On the densities of states near the Fermi level of crystals of space group P-4m2

We consider here 8 crystals of space group P-4m2, whose densities of states near the Fermi level were computed with PBEsol in FLEUR MaX-R8.1 and are listed in the table that follows. Before these calculations, the structures were relaxed using PBE. It should be borne in mind that the mean atomic mass follows from the formula rather than from the calculations.

\begin{tabular}{lrr}
\hline
crystal & DOS within 0.2 eV of the Fermi level (states/eV per atom) & mean atomic mass (u) \\
\hline
KAgPbN2 & 1.0 & 76.44 \\
Mn2Ni3Pd3 & 0.9 & 75.65 \\
Fe2Co3Pt3 & 0.8 & 109.22 \\
WSiC2 & 0.7 & 58.99 \\
NbSiC2 & 0.7 & 36.25 \\
ZrNbO4 & 0.6 & 41.35 \\
Li2MnCoP2 & 0.5 & 31.62 \\
LiTlSnSb2 & 0.3 & 114.71 \\
\hline
\end{tabular}

The density of states near the Fermi level does not appear to follow the mean atomic mass in any consistent way here. Of the crystals in the table, KAgPbN2 has the highest density of states near the Fermi level, at 1.0 states/eV per atom, and LiTlSnSb2 the lowest, at 0.3 states/eV per atom.